We used VASP 6.6.1 with RPBE to calculate the lattice parameter a and density of 12 crystals with the rock-salt structure, and the table summarizes what came out.

| crystal | a (Å) | density (g/cm³) |
|---|---|---|
| BaTe | 7.189 | 4.74 |
| TiC | 4.360 | 4.80 |
| MnO | 4.523 | 5.09 |
| LaS | 5.924 | 5.46 |
| CdS | 5.572 | 5.55 |
| BaO | 5.679 | 5.56 |
| InTe | 6.377 | 6.21 |
| CdSe | 5.821 | 6.45 |
| CdO | 4.836 | 7.54 |
| InPd | 5.560 | 8.55 |
| WGe | 5.189 | 12.19 |
| PtRh | 5.203 | 14.06 |

- The density is highest for PtRh (14.06 g/cm³) and lowest for BaTe (4.74 g/cm³).
- We see no clear connection between the density and the lattice parameter a among these crystals.
- BaTe and TiC differ little in density, at 4.74 g/cm³ and 4.80 g/cm³, but clearly in lattice parameter a, at 7.189 Å and 4.360 Å.